We calculated the volume per atom and density of 16 crystals that contain zinc with PET-OMAD-S in UPET, and the table summarizes the results. Keep in mind that the mean atomic mass is taken from the formula and is not an outcome of the calculations.

```
crystal                 mean atomic mass (u)  volume per atom (Å³)  density (g/cm³)
ZnCd3Se3S (Cm)                            84                  25.7             5.42
ZnAu2SnSe4 (I-42m)                       112                  25.5             7.26
ZnHgTeS (Pmm2)                           106                  26.4             6.70
ZnCdO2 (Cm)                               52                  13.8             6.32
Zn3CdTe4 (Pm-3m)                         102                  23.9             7.12
TiZn (CsCl type)                          57                  14.9             6.32
NaZnSiHO4 (P2_12_12_1)                    23                  11.6             3.25
Zn3HgS4 (P3m1)                            66                  20.6             5.29
Zn2BeTe3 (Imm2)                           87                  25.9             5.58
Mg2ZnTe2S (P3m1)                          67                  28.0             3.97
ZnHgSnS4 (I-4)                            73                  23.7             5.13
Ca3Zn4As4 (Immm)                          62                  20.0             5.14
YZn (rock salt)                           77                  24.7             5.18
Zn3Ga3Pt4 (P2/m)                         119                  16.0            12.31
Zn3Ag3Ge2 (Pmm2)                          83                  16.1             8.58
Ca3ZnO4 (Pm-3m)                           31                  12.6             4.10
```

Looking at the density column, the largest value is 12.31 g/cm³ for Zn3Ga3Pt4 and the smallest is 3.25 g/cm³ for NaZnSiHO4. The mean atomic mass and the density tend to go together in this table: a higher mean atomic mass usually comes with a higher density.

Compare ZnHgSnS4 with ZnCdO2. Although ZnHgSnS4 has the higher mean atomic mass (73 u versus 52 u), its density of 5.13 g/cm³ is lower than the 6.32 g/cm³ of ZnCdO2. The heavier atoms of ZnHgSnS4 would by themselves raise its density. What makes ZnHgSnS4 less dense than ZnCdO2 is the space each atom occupies: 23.7 Å³ in ZnHgSnS4, against 13.8 Å³ in ZnCdO2. YZn and TiZn do not follow the tendency either. Although the mean atomic mass of YZn is higher (77 u versus 57 u), YZn has a density that is lower than that of TiZn, 5.18 g/cm³ versus 6.32 g/cm³. It may seem surprising that YZn is less dense than TiZn although its atoms are heavier. The explanation is that they take up more room, 24.7 Å³ per atom against 14.9 Å³, and density is the mean atomic mass divided by the volume per atom.